# Outward shift of the neighbours and maximum gap near the Fermi level across point defects in crystals that contain sulfur

The table lists outward shift of the neighbours and maximum gap near the Fermi level for 6 point defects in crystals that contain sulfur. All values were calculated with PBE in CP2K.

| crystal | crystal structure | defect | mean outward shift of neighbours (Å) | max. gap near the Fermi level (eV) |
|---|---|---|---|---|
| Zr2HfS6 | – | Zr vacancy, sheet, cell of 26 atoms | -0.30 | 1.41 |
| WSeS | – | Se-on-S antisite, sheet, cell of 36 atoms | 0.01 | 1.73 |
| W2MoS6 | – | Mo-on-W antisite (site 1 of 2), sheet, cell of 27 atoms | 0.01 | 1.66 |
| HfSeS | – | Se-on-S antisite (site 1 of 3), sheet, cell of 27 atoms | 0.02 | 0.83 |
| PtS | P4_2/mmc | S-on-Pt antisite, −1% biaxial strain in the (001) plane, cell of 32 atoms | 0.03 | 0.26 |
| WS2 | – | S-on-W antisite, sheet, cell of 36 atoms | 0.07 | 0.53 |

- Sorting by outward shift of the neighbours roughly reverses the order by maximum gap near the Fermi level. The crystals with a larger outward shift of the neighbours mostly show a smaller maximum gap near the Fermi level.
- The trend fails for the Se-on-S antisite in WSeS and the Zr vacancy in Zr2HfS6. By outward shift of the neighbours, the Se-on-S antisite in WSeS is ahead: 0.01 Å against -0.30 Å. By maximum gap near the Fermi level, the result is larger for the Se-on-S antisite in WSeS: 1.73 eV against 1.41 eV.
- The maximum gap near the Fermi level spans from 0.26 eV for the S-on-Pt antisite in PtS to 1.73 eV for the Se-on-S antisite in WSeS.